## Calculated mean nearest-neighbour distance, minimum direct gap and density of crystals of two elements

We list below the mean nearest-neighbour distance, minimum direct gap and density of 10 crystals of two elements. None of these numbers is measured: all come from r2SCAN+D3(BJ) calculations run in the unnamed code.

| crystal | structure | mean nearest-neighbour distance (Å) | minimum direct gap (eV) | density (g/cm³) |
|---|---|---|---|---|
| Si3N4 | P6_3/m | 1.73 | 5.2 | 3.22 |
| GeO2 | Pbcn | 1.86 | 2.9 | 6.39 |
| PbF4 | I4/mmm | 2.04 | 2.9 | 6.53 |
| RuP3 | P-1 | 2.22 | 1.4 | 5.34 |
| RuS2 | Pnnm | 2.26 | 1.7 | 6.02 |
| SiSe2 | C222_1 | 2.28 | 2.3 | 3.70 |
| HfS2 | R-3m | 2.54 | 2.3 | 5.88 |
| Sb2Se3 | C2/m | 2.62 | 0.9 | 5.68 |
| HfSe2 | R-3m | 2.67 | 1.8 | 7.21 |
| In2Se3 | P-3m1 | 2.70 | 0.9 | 5.99 |

The mean nearest-neighbour distance ranges from 1.73 Å for Si3N4 up to 2.70 Å for In2Se3. On the whole, the minimum direct gap is smaller where the mean nearest-neighbour distance is larger, although this is a tendency and not a strict rule. One exception: HfS2 has a larger mean nearest-neighbour distance than RuP3 (2.54 Å against 2.22 Å), while its minimum direct gap is larger (2.3 eV against 1.4 eV).